## Computed maximum atomic spin moment and gap between filled and empty levels for point defects in crystals that contain potassium

All values of maximum atomic spin moment and gap between filled and empty levels in the table refer to 11 point defects in crystals that contain potassium and were computed with CP2K at the PBE level.

| crystal | crystal structure | defect | max. spin moment of an atom (μB) | gap between filled and empty levels (eV) |
|---|---|---|---|---|
| K2MnPI | Ima2 | P-on-Mn antisite, cell of 30 atoms | 4.73 | 0.52 |
| K2O | P-3 | N-doped, cell of 27 atoms | 0.95 | 0.59 |
| KSbO3 | R-3 | Sn-doped, cell of 40 atoms | 0.14 | 0.00 |
| KInS2 | R-3m | K vacancy, cell of 27 atoms | 0.09 | 0.00 |
| KCl | Immm | K vacancy, −1% biaxial strain in the (110) plane, cell of 31 atoms | 0.12 | 0.00 |
| KAuF4 | I4/mcm | F interstitial, cell of 25 atoms | 0.42 | 0.55 |
| KVCu2Se4 | Ama2 | 12.5% Co | 1.80 | 0.47 |
| K4NaCl5 | R-3m | Te-doped, cell of 30 atoms | 0.94 | 0.18 |
| K2NaGaP2 | Ibam | Na vacancy, cell of 23 atoms | 0.25 | 0.00 |
| KFeTe2 | C2/c | Ni-doped, +3% biaxial strain in the (010) plane, cell of 32 atoms | 3.19 | 0.14 |
| KYS2 | R-3m | 12.5% As | 0.62 | 0.00 |

Across the table, the maximum atomic spin moment generally follows the gap between filled and empty levels: where the gap between filled and empty levels is larger, the maximum atomic spin moment is usually larger too. For the F interstitial in KAuF4 and Ni-doped KFeTe2 the tendency does not hold. With 0.55 eV, the gap between filled and empty levels of the F interstitial in KAuF4 is larger than the 0.14 eV of Ni-doped KFeTe2, yet its maximum atomic spin moment, 0.42 μB, is smaller than 3.19 μB.